## Comparing longitudinal speed of sound, transverse speed of sound and Poisson's ratio among crystals of space group P-6m2

Here we look at 9 crystals of space group P-6m2. Their longitudinal speed of sound, transverse speed of sound and Poisson's ratio, as listed below, are results of calculations with MACE-MPA-0, performed in MACE. Only the mean atomic mass is not a calculated quantity here, as it follows from the formula.

```
crystal    longitudinal speed of sound (km/s)  transverse speed of sound (km/s)  mean atomic mass (u)  Poisson's ratio
Cu6PtRh                                 4.427                               2.1                    85           0.3589
Mn6NiIr                                 5.249                               3.1                    73           0.2260
Fe2SiSn                                 5.498                               3.1                    65           0.2749
CuRu3                                   6.111                               3.3                    92           0.2920
CoNiRu2                                 6.265                               3.4                    80           0.2879
ScAlGa2O6                               7.253                               3.5                    31           0.3502
TaNb4C2N3                               7.448                               3.7                    62           0.3391
TiCrAlC                                 8.037                               4.7                    35           0.2352
TiMo2N3                                 8.723                               4.7                    47           0.2930
```

Broadly speaking, the transverse speed of sound increases with the longitudinal speed of sound in this set, so that a higher longitudinal speed of sound generally means a higher transverse speed of sound.